### Calculated minimum direct gap and volume per atom for crystals that contain bismuth

The following minimum direct gap and volume per atom of 18 crystals that contain bismuth were calculated with VASP 6.6.1 at the r2SCAN level. The mean atomic mass is not a calculated result but follows from the formula.

```
crystal         structure  minimum direct gap (eV)  volume per atom (Å³)  mean atomic mass (u)
ScAl2BiO6          P4/mmm                     2.83                  10.0                  40.4
NaTi2BiO6            P4mm                     2.93                  12.5                  42.4
KTi2BiO6           P4/mmm                     2.60                  11.9                  44.0
LuAl2BiO6          P4/mmm                     3.67                  10.2                  53.4
NaHfTiBiO6          F-43m                     1.77                  12.5                  55.4
NaBiO3               R-3c                     0.70                  13.2                  56.0
BiAsO4             I4_1/a                     3.62                  12.6                  58.0
ScBiO3               R-3c                     2.39                  13.2                  60.4
BiPS4                Cmcm                     1.71                  26.2                  61.4
La2ScBiO6           Fm-3m                     0.44                  15.4                  62.8
LiHf2BiO6           Fm-3m                     1.43                  13.4                  66.9
KHf2BiO6            I-42m                     2.86                  13.4                  70.1
BaBiO3                R-3                     1.27                  16.6                  78.9
Cs3BiBr6            Fm-3m                     3.85                  48.1                 108.7
RbK2BiI6            Fm-3m                     3.22                  54.5                 113.4
YNiBi        half-Heusler                     0.87                  22.4                 118.9
Bi3AsSe3              R3m                     1.69                  33.9                 134.1
Bi3SbTe3Se3            Cm                     0.70                  32.8                 136.8
```

RbK2BiI6 has the largest volume per atom in the table (54.5 Å³), and ScAl2BiO6 has the smallest volume per atom (10.0 Å³). Crystals with a higher mean atomic mass mostly have a larger volume per atom as well, though not without exception. The tendency does not hold for KHf2BiO6 and BiPS4. With a higher mean atomic mass (70.1 u against 61.4 u), KHf2BiO6 still has a smaller volume per atom (13.4 Å³ against 26.2 Å³). The mean volume per atom is 12.9 Å³ for the 12 crystals that contain oxygen and 36.3 Å³ for all others.